### Table of ionisation energy, electron affinity and band gap for films that contain nitrogen

Calculations with r2SCAN, performed in VASP, yield the ionisation energy, electron affinity and band gap of the 15 films that contain nitrogen listed below. The crystal structures had previously been relaxed with PBE.

```
crystal	crystal structure	film	ionisation energy (eV)	electron affinity (eV)	band gap (eV)
GaInAsN(11-20)	P3m1	7.4 Å	4.88	4.51	0.368
Ga3As2N(100)	Imm2	5.7 Å	5.40	4.38	1.014
GaN(110)	zinc blende	11.2 Å	5.98	4.21	1.767
Al5Ga3In2N10(11-20)	–	8 Å, In at the surface	5.32	3.74	1.584
Al2PN(11-20)	P3m1	7.0 Å	5.54	3.57	1.964
GaAlN2(010)	Cm	6.3 Å	6.11	3.45	2.661
Ta3N5(001)	Cmcm	15.5 Å	4.95	3.40	1.549
Al2GaB3P3N3(10-10)	P31m	14.3 Å	5.02	3.39	1.635
Sc3In2N5(110)	I4/mmm	9.2 Å	4.28	3.27	1.003
Al5Ga3B2N10(11-20)	–	8 Å, B at the surface	5.51	2.97	2.542
Sc2AlN3(10-10)	P-3m1	10.8 Å	4.02	2.86	1.159
Al4N3F3(100)	C2	16.4 Å	4.90	2.82	2.075
AlN(10-10)	wurtzite	13.5 Å	5.84	2.68	3.165
ScB2N3(110)	C2/m	7.6 Å	5.11	2.58	2.527
YAl2N3(10-10)	P-3m1	13.4 Å	2.24	1.69	0.554
```

The largest band gap in the table belongs to AlN(10-10), with 3.165 eV, and the smallest to GaInAsN(11-20), with 0.368 eV. The ionisation energy and the band gap tend to rise together across the table.

Of Ga3As2N(100) and Al4N3F3(100), it is Ga3As2N(100) that has the higher ionisation energy (5.40 eV, against 4.90 eV for Al4N3F3(100)). Its band gap, however, is smaller: 1.014 eV against 2.075 eV. Likewise, GaN(110) has a higher ionisation energy than Al5Ga3B2N10(11-20), at 5.98 eV compared with 5.51 eV, but the band gap of GaN(110) (1.767 eV) is smaller than that of Al5Ga3B2N10(11-20) (2.542 eV). For GaInAsN(11-20) and Al4N3F3(100), nearly equal values of ionisation energy (4.88 eV, 4.90 eV) are accompanied by clearly different values of band gap (0.368 eV, 2.075 eV).